# A table of band gap and electron affinity for single layers

Below are 8 single layers. For each one the table gives the band gap and electron affinity, as calculated with HSEsol in VASP. Structure relaxation was done separately, with PBEsol, ahead of the calculations reported here.

```
crystal    band gap (eV)  electron affinity (eV)
MgO                4.359                   1.706
Hf3SnS8            0.839                   6.259
RbI                4.965                   1.446
GeS2               2.604                   3.750
P                  1.387                   3.960
NbReMo2S8          2.220                   4.175
W2MoS6             2.421                   3.806
Si5C3              1.991                   3.181
```

The largest electron affinity in the table belongs to Hf3SnS8 (6.259 eV). The smallest electron affinity belongs to RbI (1.446 eV). Crystals with a larger band gap tend to have a smaller electron affinity, though there are exceptions. Exceptions exist. Take W2MoS6: its band gap, 2.421 eV, is larger than that of Si5C3, 1.991 eV. Yet its electron affinity, 3.806 eV, is larger than that of Si5C3, 3.181 eV. A mean electron affinity of 4.498 eV applies to the 4 crystals that contain sulfur, against 2.573 eV for all other entries.